## Computed maximum zone-centre phonon frequency without LO shift and shear modulus for a set of crystals of space group C2/m

We begin with a table of 10 crystals of space group C2/m. It shows the maximum zone-centre phonon frequency without LO shift and shear modulus of each crystal, calculated in CP2K 2026.2 with LDA.

```
crystal,"max. phonon at Γ, no LO shift (cm⁻¹)",shear modulus (GPa)
Sn7TeSe6,149.6,33
Ge7TeSe6,182.9,52
GaIn2Se3,248.4,20
InS,298.9,21
SiSnPb,455.3,15
Pb7TeSe6,143.3,33
Ni3Sn2Sb2,243.3,50
GeSeS,348.3,22
SiSnC,1004.7,75
InSe,217.7,18
```

For the crystals listed, maximum zone-centre phonon frequency without LO shift and shear modulus appear to be unrelated. The series Ge7TeSe6 182.9 cm⁻¹, Sn7TeSe6 149.6 cm⁻¹, Pb7TeSe6 143.3 cm⁻¹ is instructive. Only one element changes, moving down a group of the periodic table, and the maximum zone-centre phonon frequency without LO shift falls at every step.